## Lattice parameter b and lattice parameter a of crystals of space group Pc that contain oxygen: calculated values

The table lists the calculated lattice parameter b and lattice parameter a of 7 crystals of space group Pc that contain oxygen. All values were obtained with MACE-MPA-0+D3(BJ) in MACE.

```
crystal     b (Å)   a (Å)
HfGeO4       4.91  4.8679
HfTiO4       4.94  4.9639
Al3InO6      5.11  4.9641
ZnAg2SiSO3   5.15  5.7253
ZnAg2SiO4    5.44  5.5465
Li2AlGaO4    6.36  4.9809
SiGeO4       7.02  5.0364
```

Of all entries, SiGeO4 has the largest lattice parameter b (7.02 Å) and HfGeO4 the smallest lattice parameter b (4.91 Å). As a tendency, the crystals with the larger lattice parameters b also have the larger lattice parameters a. Li2AlGaO4 and ZnAg2SiSO3 depart from this tendency. The lattice parameter b of Li2AlGaO4 is larger (6.36 Å against 5.15 Å), but its lattice parameter a is smaller (4.9809 Å against 5.7253 Å).